## Crystals of space group P-6 that contain nitrogen: lattice parameter a and density

The table lists the lattice parameter a and density of 6 crystals of space group P-6 that contain nitrogen, calculated with PBEsol in SIESTA. Values of the mean atomic mass were obtained from the formula, not from the calculations.

| crystal | a (Å) | mean atomic mass (u) | density (g/cm³) |
|---|---|---|---|
| NbV2N3 | 4.990 | 39.5 | 6.57 |
| ZrCrN2 | 5.105 | 42.8 | 6.69 |
| ZrMoN2 | 5.252 | 53.8 | 7.71 |
| Ta2Nb2VMoN6 | 5.135 | 64.9 | 9.93 |
| Ta3Nb2VN6 | 5.155 | 72.0 | 10.90 |
| ZrWN2 | 5.245 | 75.8 | 10.87 |

- In general, the lattice parameter a is larger where the mean atomic mass is higher.
- One deviation concerns Ta3Nb2VN6 and ZrMoN2: with 72.0 u against 53.8 u, Ta3Nb2VN6 has the higher mean atomic mass, yet its lattice parameter a, 5.155 Å, is smaller than the 5.252 Å of ZrMoN2.
- The mean lattice parameter a is 5.093 Å over the 3 entries that contain niobium and 5.201 Å over all other entries.